**Crystals of space group Pm: bulk modulus, formation energy and volume per atom**

In this example we look at 8 crystals of space group Pm. For each of them the table gives the bulk modulus, formation energy and volume per atom, all calculated with SevenNet-0 using SevenNet.

```
crystal        bulk modulus (GPa)  formation energy (eV/atom)  volume per atom (Å³)
ZrHf2Ti3Al2Ni              101.87                       −0.31                 18.15
La2LuScO6                  132.84                       −3.49                 14.75
TiTaSiGe                   146.07                       −0.57                 15.73
ZrHf2TiSi4                 146.54                       −0.85                 16.84
MnFe2NiB4                  229.24                       −0.38                  8.05
CoNi2IrSi4                 174.83                       −0.58                 12.62
CoPd3Si2Ge2                126.98                       −0.48                 15.02
Co3RuSiGe                  187.10                       −0.28                 12.00
```

Reading down the column, we find that the bulk modulus is highest for MnFe2NiB4, at 229.24 GPa, and lowest for ZrHf2Ti3Al2Ni, at 101.87 GPa. The volume per atom and the bulk modulus generally move in opposite directions here: where the volume per atom is larger, the bulk modulus is usually lower. The comparison of ZrHf2TiSi4 with La2LuScO6 goes against the trend. Although ZrHf2TiSi4 has the larger volume per atom of the two, 16.84 Å³ rather than 14.75 Å³, its bulk modulus is higher: 146.54 GPa against 132.84 GPa. Averaged over the 3 crystals that contain titanium, the bulk modulus is 131.49 GPa. For all the other crystals, the average is 170.20 GPa. Keep in mind that this kind of calculation does not show whether all of these crystals can be made. Some of them are known only from theory.